The table below lists the mean nearest-neighbour distance and work function of 8 films with (001) faces, all calculated with PBE in VASP.

| crystal | crystal structure | film | mean nearest-neighbour distance (Å) | work function (eV) |
|---|---|---|---|---|
| Fe(001) | fcc | 14.0 Å | 2.46 | 4.695 |
| Al4Ni3Sn2(001) | – | 12 Å, Sn at the surface | 2.60 | 4.544 |
| Ni2Cu3(001) | C2/m | 8.0 Å | 2.45 | 4.449 |
| In2Ni2CuSb2(001) | – | 10 Å, Cu at the surface | 2.61 | 4.404 |
| In2Au5(001) | – | 12 Å, In at the surface | 2.91 | 4.301 |
| AgAs2(001) | Pnnm | 4.5 Å | 2.50 | 4.138 |
| Mg2Cd(001) | Cmcm | 10.1 Å | 3.08 | 3.800 |
| Nb(001) | – | 12 Å, Nb at the surface | 2.80 | 3.533 |

Of the crystals in the table, Mg2Cd(001) has the largest mean nearest-neighbour distance, at 3.08 Å, and Ni2Cu3(001) has the smallest, at 2.45 Å. As a rule, crystals with a larger mean nearest-neighbour distance have a smaller work function, though there are exceptions. Compare In2Ni2CuSb2(001) with AgAs2(001). Although In2Ni2CuSb2(001) has the larger mean nearest-neighbour distance of the two (2.61 Å and 2.50 Å), its work function of 4.404 eV is larger than the 4.138 eV of AgAs2(001).